## Bromine-doped crystals that contain sulfur: calculated distance to the site's neighbours and substitution energy

The distance to the site's neighbours and substitution energy of 10 bromine-doped crystals that contain sulfur were obtained from MACE-MPA-0+D3(BJ) calculations performed with MACE 0.3.16 and are collected in the table.

```
crystal     crystal structure                                                              defect  mean distance to neighbours (Å)  substitution energy (eV)
WMoSe2S2                P-6m2                                          Br-doped, cell of 24 atoms                           2.5909                     0.900
Ga4Se3S                  P3m1                                          Br-doped, cell of 32 atoms                           2.5980                     0.233
W2Mo2SeS7                P3m1                                          Br-doped, cell of 48 atoms                           2.6170                     0.563
W2SeS3                  P-3m1                                          Br-doped, cell of 36 atoms                           2.6280                     0.584
GaIn3Se2S2               P3m1                                          Br-doped, cell of 32 atoms                           2.6646                    -0.358
HfS2                CdI2 type  Br-doped, −3% biaxial strain in the (0001) plane, cell of 27 atoms                           2.7491                    -0.159
As2S3                  P2_1/c                                          Br-doped, cell of 40 atoms                           2.7675                    -0.230
ZrTiS4                  P-3m1                                          Br-doped, cell of 24 atoms                           2.7725                    -0.356
SnS2                   P6_3mc                                          Br-doped, cell of 24 atoms                           2.8597                    -0.156
Sn2SeS3                  P3m1                                          Br-doped, cell of 24 atoms                           2.8958                    -0.242
```

Crystals with a larger distance to the site's neighbours tend to have a lower substitution energy. Br-doped SnS2 goes against this: its distance to the site's neighbours is larger than that of Br-doped GaIn3Se2S2 (2.8597 Å against 2.6646 Å), yet its substitution energy is higher (-0.156 eV against -0.358 eV). The mean substitution energy is 0.682 eV for the 3 crystals that contain tungsten and -0.181 eV for those that do not. The defects are treated as neutral, and their energies refer to atoms exchanged with the pure elements.